# Density of states near the Fermi level, degree of spin polarisation near the Fermi level and net spin moment per atom of crystals of four elements

Calculated density of states near the Fermi level, degree of spin polarisation near the Fermi level and net spin moment per atom for 11 crystals of four elements. Method optB86b-vdW, program VASP 6.6.1. Crystal structures were relaxed with PBEsol before these calculations.

| crystal | DOS within 0.2 eV of the Fermi level (states/eV per atom) | degree of spin polarisation (%) | net moment per atom (μB) |
|---|---|---|---|
| Sr2NbRuO6 (I4/m) | 0.35 | 72.59 | 0.099 |
| Sr2ZrRuO6 (I4/m) | 0.27 | 92.12 | 0.200 |
| Sr2RuSnO6 (I4/m) | 0.50 | 99.63 | 0.200 |
| ZnCoPb2S4 (P4/mmm) | 0.57 | 73.01 | 0.201 |
| Ce2AsICl2 (P4mm) | 2.44 | 96.13 | 0.309 |
| SrCaRu2O6 (I-42m) | 0.60 | 20.63 | 0.321 |
| Rb2MnAgF6 (Fm-3m) | 0.22 | 100.00 | 0.400 |
| MnCoSeC (Pmn2_1) | 0.48 | 25.58 | 0.481 |
| CsCoCuS2 (I-4m2) | 0.81 | 47.91 | 0.522 |
| MnCu2SnTe4 (I-42m) | 0.29 | 0.24 | 0.564 |
| MnCu2SnS4 (I-42m) | 0.15 | 21.07 | 0.601 |

Ce2AsICl2 has the highest density of states near the Fermi level in the table, 2.44 states/eV per atom. MnCu2SnS4 has the lowest, 0.15 states/eV per atom. No clear relation between net spin moment per atom and density of states near the Fermi level in this table.